Calculated mean nearest-neighbour distance and ionisation energy for films that contain phosphorus

Calculated with PBEsol in Quantum ESPRESSO: mean nearest-neighbour distance and ionisation energy for 12 films that contain phosphorus.

\begin{tabular}{lrrrr}
\hline
crystal & crystal structure & film & mean nearest-neighbour distance (Å) & ionisation energy (eV) \\
\hline
AlGaPN(11-20) & P3m1 & 8.7 Å & 2.0328 & 5.011 \\
AlGaBP3(010) & Imm2 & 3.6 Å & 2.1008 & 5.218 \\
In5As4P(11-20) & R3m & 4.3 Å & 2.5592 & 5.156 \\
LiZnPS4(100) & I-4 & 8.6 Å & 2.1193 & 6.249 \\
B4PN3(010) & Cm & 4.1 Å & 1.5410 & 6.153 \\
Ga3AsP2(100) & Imm2 & 5.8 Å & 2.3561 & 5.261 \\
In4AsP2N(11-20) & R3m & 6.1 Å & 2.3844 & 5.052 \\
ZnIn4P4S(11-20) & R3m & 8.2 Å & 2.4452 & 5.289 \\
Cd2PCl(11-20) & P3m1 & 6.5 Å & 2.4807 & 5.432 \\
GaIn3P4(11-20) & R3m & 8.2 Å & 2.4529 & 5.286 \\
ZnSiP2(11-20) & R3m & 7.5 Å & 2.2224 & 5.334 \\
Al2In3P5(100) & I-4m2 & 8.1 Å & 2.4308 & 5.321 \\
\hline
\end{tabular}

Ionisation energy spans from 5.011 eV for AlGaPN(11-20) to 6.249 eV for LiZnPS4(100). Sorting by ionisation energy gives no clear trend in mean nearest-neighbour distance.